I calculated the elastic constant C13, formation energy and elastic constant C12 for 15 crystals that contain silicon with SevenNet-l3i5, using SevenNet, and list the results below. The mean atomic mass needs no calculation. I derived it from the formula of each crystal.

```
crystal,C13 (GPa),formation energy (eV/atom),C12 (GPa),mean atomic mass (u)
SiGeSn2 (P3m1),46.0,0.13,38.3,84.53
LaSiB12 (P4/mmm),65.6,-0.05,68.7,21.19
Si5SnC6 (P31m),81.6,-0.05,144.0,27.60
ZnCr4SiC2 (P-6m2),161.2,-0.20,126.5,40.68
LaZn3Si2 (P6/mmm),58.1,-0.22,92.0,65.20
HfSi4C5 (I-4),153.8,-0.23,132.5,35.09
NbWSiC (R3m),187.2,-0.27,104.8,79.21
TiNiSi4 (R-3m),89.9,-0.36,98.0,36.48
Pt2Si3 (P-3m1),116.7,-0.45,211.3,94.88
Co3PtSi4 (R3),189.0,-0.56,189.8,60.53
Ru8Si7Ge (R3),63.5,-0.60,87.2,67.36
Hf3Co3SiGe2 (P-6),143.1,-0.70,119.0,98.40
ZrNbSiC (R3m),121.7,-0.71,102.7,56.06
LiZrSiAs (P4/nmm),52.6,-0.80,72.1,50.29
TiSiPb2O6 (P4/mmm),143.5,-2.07,108.2,58.63
```

I see a general tendency for elastic constant C13 and elastic constant C12 to increase together. NbWSiC goes against this. Its elastic constant C13 is higher than that of Pt2Si3 (187.2 GPa against 116.7 GPa), yet its elastic constant C12 is lower (104.8 GPa against 211.3 GPa). Another case I noted: the elastic constant C13 of TiSiPb2O6 is higher than that of Si5SnC6 (143.5 GPa and 81.6 GPa), while its elastic constant C12, at 108.2 GPa, is lower than the 144.0 GPa I obtained for Si5SnC6.